**Calculated band gap, mean nearest-neighbour distance and formation energy of crystals of four elements**

The following table covers 15 crystals of four elements. Their band gap, mean nearest-neighbour distance and formation energy are not measured values but results of r2SCAN calculations that I carried out with VASP.

```
crystal      structure  band gap (eV)  mean nearest-neighbour distance (Å)  formation energy (eV/atom)
TaWMoAs3          Amm2            0.0                               2.5690                      -0.257
TaAlAgIr         F-43m            0.2                               2.7414                      -0.322
TaVMoC2            R3m            0.0                               2.1155                      -0.469
Zn2Cd3HgTe6         Cm            0.8                               2.7306                      -0.483
KAsCO              R3m            3.3                               1.7532                      -0.602
HfTi2MoC4         P2/m            0.0                               2.1834                      -0.816
Al3Ga3PN5         P3m1            0.0                               1.9453                      -0.882
Ta2Nb4AsP5        Imm2            0.0                               2.5406                      -1.009
NaLi2LaSb2       P-3m1            0.6                               2.9338                      -1.019
KLiCdTe2         I-4m2            1.9                               3.0517                      -1.021
Ta5NbC2N4           Cm            0.0                               2.0936                      -1.059
Cs6S2ICl         P-6m2            2.2                               3.4400                      -1.411
CaTa2Bi2O9      I4/mmm            2.6                               2.0989                      -2.586
KHf2BiO6         I-42m            2.8                               2.1762                      -2.928
LaNbSi2O8        I-4m2            2.7                               1.7404                      -3.069
```

No clear trend links the formation energies in the table to the mean nearest-neighbour distances. The mean nearest-neighbour distance ranges from 1.7404 Å for LaNbSi2O8 to 3.4400 Å for Cs6S2ICl.